# Computed elastic constant C12, density, elastic constant C44 and transverse speed of sound for crystals of space group R3c

The table below gives the elastic constant C12, density, elastic constant C44 and transverse speed of sound of 11 crystals of space group R3c, all calculated with MACE-MPA-0+D3(BJ) in MACE 0.3.16.

| crystal | C12 (GPa) | density (g/cm³) | C44 (GPa) | transverse speed of sound (km/s) |
|---|---|---|---|---|
| LiTaO3 | 54.3 | 7.4 | 96.3 | 3.48 |
| GaInO3 | 151.4 | 6.9 | 68.6 | 3.30 |
| ZrZnO3 | 139.4 | 5.7 | 60.9 | 3.34 |
| ScGaO3 | 160.0 | 5.0 | 75.6 | 3.95 |
| ScInO3 | 141.7 | 5.6 | 74.1 | 3.63 |
| MgTiO3 | 122.7 | 3.9 | 71.7 | 4.59 |
| LuGaO3 | 160.1 | 8.6 | 67.5 | 2.82 |
| AlInO3 | 156.6 | 6.1 | 91.2 | 3.96 |
| ScAlO3 | 166.2 | 4.1 | 105.7 | 5.09 |
| HfZnO3 | 71.7 | 8.3 | 78.1 | 3.08 |
| LiNbO3 | 62.4 | 4.5 | 42.8 | 3.38 |

The density ranges from 3.9 g/cm³ for MgTiO3 up to 8.6 g/cm³ for LuGaO3. If you compare two crystals, the one with the higher density usually has the lower transverse speed of sound. AlInO3 goes against this: its density is higher than that of LiNbO3 (6.1 g/cm³ against 4.5 g/cm³), yet its transverse speed of sound is higher (3.96 km/s against 3.38 km/s). If you take the 3 crystals that contain scandium, their mean density comes to 4.9 g/cm³, against 6.4 g/cm³ for the remainder. In ScAlO3 4.1 g/cm³, ScGaO3 5.0 g/cm³, ScInO3 5.6 g/cm³, where only one element moves down its group, the density goes up steadily.